Films with (100) faces: surface energy, mean nearest-neighbour distance, work function and density of states near the Fermi level

We calculate the surface energy, mean nearest-neighbour distance, work function and density of states near the Fermi level of 9 films with (100) faces with PBEsol, running VASP 6.6.1, and collect the results in this table.

| crystal | crystal structure | film | surface energy (J/m²) | mean nearest-neighbour distance (Å) | work function (eV) | DOS within 0.2 eV of the Fermi level (states/eV per atom) |
|---|---|---|---|---|---|---|
| Co2NiSi6(100) | Immm | 3.8 Å | 1.801 | 2.2789 | 4.80 | 0.5 |
| NbS2(100) | rutile | 15.0 Å | 0.551 | 2.3741 | 5.50 | 0.6 |
| AlNi(100) | C2/m | 10.7 Å | 2.124 | 2.4199 | 4.54 | 0.6 |
| Al5Ni2(100) | C2/m | 13.3 Å | 1.228 | 2.4361 | 4.05 | 0.4 |
| ZrPtSi2(100) | Pmn2_1 | 8.1 Å | 1.382 | 2.5264 | 4.19 | 0.4 |
| AlCu3(100) | Pmmn | 4.2 Å | 1.512 | 2.5426 | 4.71 | 0.4 |
| TiSiGe(100) | C2/m | 6.9 Å | 1.608 | 2.5521 | 4.25 | 0.5 |
| YCuAs2(100) | P4/nmm | 5.8 Å | 1.369 | 2.5864 | 4.41 | 0.5 |
| TaPt3(100) | Pmmn | 9.1 Å | 2.163 | 2.6791 | 5.14 | 0.6 |

Co2NiSi6(100) shows the smallest mean nearest-neighbour distance (2.2789 Å), while TaPt3(100) shows the largest (2.6791 Å). Knowing the surface energy of a crystal here tells little about its mean nearest-neighbour distance.